## Calculated elastic constant C13 and density of crystals of three elements

Each of the 12 crystals of three elements in the table has its elastic constant C13 and density from a calculation with MACE-MPA-0, run in MACE.

```
crystal,structure,C13 (GPa),density (g/cm³)
MnCoPd6,P4/mmm,124.1,10.39
Si3SnO8,P-4,23.7,2.70
SrMgTe2,R-3m,25.0,4.81
Hf2Al3Rh,R-3m,90.2,8.88
ZrWN2,P-3m1,236.7,11.23
AlGa4P5,R3m,47.1,3.67
Fe9Pd2Pt,P4/mmm,138.6,9.67
ZrCdO3,R-3,84.5,6.02
CrMo2N3,P-3m1,282.2,8.32
Ag3PO3,R3c,55.7,6.80
Mg2BiBr,R-3m,24.4,5.03
TaGaC2,R3m,108.5,8.49
```

There is a tendency for the elastic constant C13 to be higher in crystals whose density is higher. MnCoPd6 and CrMo2N3 go against the tendency. With 10.39 g/cm³ against 8.32 g/cm³, the density of MnCoPd6 is higher, while its elastic constant C13, 124.1 GPa, is lower than that of CrMo2N3, 282.2 GPa. ZrWN2 has the highest density in the table, 11.23 g/cm³, and Si3SnO8 has the lowest, at 2.70 g/cm³.